### Computed elastic constant C13 and Fermi velocity for a set of crystals of space group P4/mmm

We calculated the elastic constant C13 and Fermi velocity of 10 crystals of space group P4/mmm at the PBEsol level with VASP 6.6.1. The values are listed in the table below.

| crystal | C13 (GPa) | mean Fermi velocity (×10⁵ m/s) |
|---|---|---|
| Al2RhIr | 177.83 | 4.51 |
| ZnAgPt2 | 169.66 | 9.28 |
| NiPt2Sn | 169.62 | 2.36 |
| Ga2FePt | 163.27 | 4.71 |
| PdMoSi2 | 139.00 | 3.92 |
| Ti2CuW | 116.70 | 3.31 |
| ZrMoCN | 110.06 | 5.97 |
| ZrCrN2 | 93.27 | 5.78 |
| Ga3Co | 53.72 | 6.02 |
| HfNbGe2 | 40.66 | 4.05 |

The elastic constant C13 ranges from 40.66 GPa for HfNbGe2 to 177.83 GPa for Al2RhIr. Within this set, the elastic constant C13 shows no systematic dependence on the Fermi velocity. ZrMoCN (5.97 ×10⁵ m/s) and Ga3Co (6.02 ×10⁵ m/s) differ little in Fermi velocity. Their elastic constants C13, 110.06 GPa and 53.72 GPa, are however clearly distinct.